### Volume per atom and band gap computed for crystals that contain oxygen

This table contains calculated values of the volume per atom and band gap for 9 crystals that contain oxygen. The calculations were made with PBEsol in GPAW 26.7.0.

| crystal | structure | volume per atom (Å³) | band gap (eV) |
|---|---|---|---|
| LaYAl2O6 | Imm2 | 10.54 | 4.1 |
| NbAlO4 | P-42_1m | 10.54 | 2.7 |
| MgGe2SnO7 | C2 | 12.31 | 2.6 |
| ZrTiGe2O6 | R3m | 13.06 | 2.4 |
| BaTi2SnO6 | Imm2 | 12.71 | 1.4 |
| In3Cu5O4 | Cm | 15.54 | 0.0 |
| Ba2CaOsO6 | Fm-3m | 14.38 | 0.0 |
| LaScTi2O6 | Cm | 11.99 | 0.0 |
| InCd2PO2 | I4/mmm | 17.03 | 0.0 |

Crystals with a larger band gap tend to have a smaller volume per atom. This does not hold for ZrTiGe2O6 and LaScTi2O6. The band gap of ZrTiGe2O6 is larger, 2.4 eV against 0.0 eV, while its volume per atom is larger, 13.06 Å³ against 11.99 Å³.